Listed here are 6 sheets that contain germanium with their minimum direct gap and electron affinity. These are calculated values, obtained with PBE0@PBE in GPAW, not measurements. The crystal structures were relaxed beforehand with PBE+D3(BJ), a different method from the one used for the values here.

```
crystal          form  minimum direct gap (eV)  electron affinity (eV)
GeP      single layer                      3.1                    3.30
SiGe5P6  single layer                      3.2                    3.32
SiGeP2       2 layers                      2.3                    3.41
NaGeI3       2 layers                      4.2                    2.72
Ge2AsP   single layer                      2.9                    3.20
GeSnS4   single layer                      2.6                    4.98
```

The minimum direct gap and the electron affinity tend to run in opposite directions here. Where the minimum direct gap is larger, the electron affinity is mostly smaller. SiGe5P6 and Ge2AsP show an exception. The minimum direct gap is larger for SiGe5P6 (3.2 eV, against 2.9 eV for Ge2AsP), yet the electron affinity of SiGe5P6 is larger: 3.32 eV against 3.20 eV. Of the crystals listed, GeSnS4 has the largest electron affinity, at 4.98 eV, and NaGeI3 has the smallest electron affinity, at 2.72 eV.